For 8 crystals of two elements, the densities of states near the Fermi level were calculated with PBEsol, using GPAW 26.7.0. The results are given in the table below. Before these calculations, the structures were relaxed with PBE. The mean atomic mass in the table is not a result of the calculations. It follows directly from the formula.

\begin{tabular}{lrrr}
\hline
crystal & structure & mean atomic mass (u) & DOS within 0.2 eV of the Fermi level (states/eV per atom) \\
\hline
Pt3Bi2 & P-3m1 & 200.6 & 0.56 \\
Cu3Sn & Pmmn & 77.3 & 0.27 \\
TiRh & P4/mmm & 75.4 & 1.25 \\
AlPd & CsCl type & 66.7 & 0.31 \\
TiSi & Pnma & 38.0 & 0.31 \\
Ti3Al5 & P4/mmm & 34.8 & 0.67 \\
Mg7Mn & Fm-3m & 28.1 & 0.68 \\
MgAl2 & Cmcm & 26.1 & 0.41 \\
\hline
\end{tabular}

- No consistent pattern links the mean atomic mass to the density of states near the Fermi level here.
- The mean density of states near the Fermi level is 0.74 states/eV per atom for the 3 crystals that contain titanium, and 0.45 states/eV per atom for all the others.
- The highest density of states near the Fermi level in the table belongs to TiRh (1.25 states/eV per atom), and the lowest belongs to Cu3Sn (0.27 states/eV per atom).